The following table reports calculated elastic constant C12, elastic constant C33 and Poisson's ratio for 9 crystals that contain niobium, obtained with PBEsol in the unnamed code.

| crystal | C12 (GPa) | C33 (GPa) | Poisson's ratio |
|---|---|---|---|
| Nb4WC2N3 (P-6m2) | 245.5 | 837.77 | 0.243 |
| TaNb3N4 (P-6m2) | 230.0 | 661.51 | 0.244 |
| Nb7Mo (I4/mmm) | 208.1 | 279.80 | 0.435 |
| TiNbN2 (P-3m1) | 193.7 | 645.82 | 0.276 |
| Nb6CN2 (P-31m) | 181.4 | 440.40 | 0.296 |
| HfNbWC3 (P3m1) | 155.3 | 538.65 | 0.232 |
| Nb8Ru (I4/mmm) | 141.3 | 311.71 | 0.367 |
| NbPdSi (P-62m) | 140.7 | 293.92 | 0.289 |
| TaNbSi (P3m1) | 123.4 | 269.86 | 0.394 |

For the majority of entries, a crystal whose elastic constant C33 is higher than that of another has a lower Poisson's ratio. This trend is not without exceptions. TaNb3N4 has a higher elastic constant C33 than HfNbWC3 (661.51 GPa against 538.65 GPa), yet its Poisson's ratio is higher (0.244 against 0.232). Values of the Poisson's ratio span the interval between 0.232, found for HfNbWC3, and 0.435, found for Nb7Mo. The 4 crystals that contain nitrogen have a mean Poisson's ratio of 0.265, compared with 0.343 for the remaining crystals.